# Formation energy, mean nearest-neighbour distance and density of states near the Fermi level of crystals of space group P3m1 that contain bismuth

This section reports calculated formation energy, mean nearest-neighbour distance and density of states near the Fermi level for 9 crystals of space group P3m1 that contain bismuth. All values come from r2SCAN calculations carried out in VASP.

```
crystal        formation energy (eV/atom)  mean nearest-neighbour distance (Å)  DOS within 0.2 eV of the Fermi level (states/eV per atom)
In5Ni2Ag2Bi                        -0.002                               2.7669                                                      0.455
InCu2Pd2SnBi2                      -0.169                               2.6890                                                      0.342
Al2InBiAs2                         -0.279                               2.5683                                                      0.108
GaInBi2                            -0.008                               2.8062                                                      0.062
InCuAu2Bi                           0.005                               2.7562                                                      0.352
InCuSnBi                            0.103                               2.7762                                                      0.493
AlIn2Bi3                           -0.043                               2.8372                                                      0.035
CuAuBiSb                            0.021                               2.7140                                                      0.388
Al2GaBiAs2                         -0.295                               2.5028                                                      0.032
```

There is a general tendency for the formation energy to be higher where the density of states near the Fermi level is higher, although the pattern is not strict. An exception is InCu2Pd2SnBi2 compared with GaInBi2: although the density of states near the Fermi level of InCu2Pd2SnBi2 is higher (0.342 states/eV per atom against 0.062 states/eV per atom), its formation energy is lower (-0.169 eV/atom against -0.008 eV/atom). The formation energy ranges from -0.295 eV/atom for Al2GaBiAs2 up to 0.103 eV/atom for InCuSnBi. Among the crystals that contain aluminium, 3 in all, the mean formation energy comes to -0.206 eV/atom, whereas the other entries give a mean of -0.008 eV/atom. These results do not establish that all the crystals listed can be made, and some of them exist only on paper.